In this round I calculated volume per atom and density for 9 crystals that contain aluminium using VASP with PBEsol, and I list the values here. The mean atomic mass column is taken from the formulas and not from any of the runs.

| crystal | structure | mean atomic mass (u) | volume per atom (Å³) | density (g/cm³) |
|---|---|---|---|---|
| NbAl | C2/m | 60 | 16.6 | 6.0 |
| AlIn4As4N | Cm | 80 | 23.5 | 5.6 |
| AlIn2SbAs2 | Imm2 | 88 | 28.4 | 5.1 |
| Ti2Al3Ru | I-4m2 | 46 | 15.3 | 5.0 |
| Al4Cu3 | C2/m | 43 | 14.7 | 4.8 |
| Al3Ga2Sb5 | Imm2 | 83 | 29.0 | 4.7 |
| Al3Sb2As4P | Imm2 | 66 | 26.0 | 4.2 |
| Al2InBSbP3 | Pmm2 | 49 | 20.9 | 3.9 |
| Al4GaAsP4 | R3m | 38 | 20.9 | 3.0 |

Among these results, Al4Cu3 has the smallest volume per atom (14.7 Å³) and Al3Ga2Sb5 the largest volume per atom (29.0 Å³). Broadly, a crystal with a higher mean atomic mass also has a larger volume per atom in these results. The trend does not hold for Ti2Al3Ru and Al4GaAsP4. Although the mean atomic mass of Ti2Al3Ru is higher (46 u compared with 38 u), its volume per atom of 15.3 Å³ is smaller than the 20.9 Å³ of Al4GaAsP4.